# Work function and surface energy of films that contain tin

Listed are 13 films that contain tin together with their work function and surface energy. The values were calculated in VASP with PBE.

\begin{tabular}{lrrrr}
\hline
crystal & crystal structure & film & work function (eV) & surface energy (J/m²) \\
\hline
Sn3Te2(010) & P2\_1/m & 8.1 Å & 4.30 & 0.2 \\
PdSn2Pb2(100) & P2/c & 12.0 Å & 3.86 & 0.3 \\
AuPdSn8(010) & C222 & 11.8 Å & 3.99 & 0.3 \\
Mg2Sn2As3(11-20) & R3m & 4.0 Å & 4.69 & 0.3 \\
Sn2SeS(11-20) & R-3m & 10.5 Å & 4.21 & 0.4 \\
AuSn4(110) & Ccce & 8.7 Å & 4.10 & 0.4 \\
Li2SnPb(110) & Heusler & 5.0 Å & 3.29 & 0.4 \\
Li2Au3Sn(010) & C2/m & 6.3 Å & 3.78 & 0.6 \\
PdPtSn8(100) & C222 & 9.8 Å & 4.25 & 0.7 \\
LaGeSn(100) & I-4m2 & 6.5 Å & 3.17 & 0.7 \\
PdSn(010) & Pnma & 6.0 Å & 4.24 & 1.0 \\
Ni3Sn2(001) & Pnma & 12.3 Å & 4.57 & 1.1 \\
IrSn(11-20) & NiAs type & 8.1 Å & 4.64 & 1.4 \\
\hline
\end{tabular}

With 4.69 eV, Mg2Sn2As3(11-20) shows the largest work function of the set, while LaGeSn(100), with 3.17 eV, shows the smallest. Within this table, the surface energy and the work function show no clear relation to each other.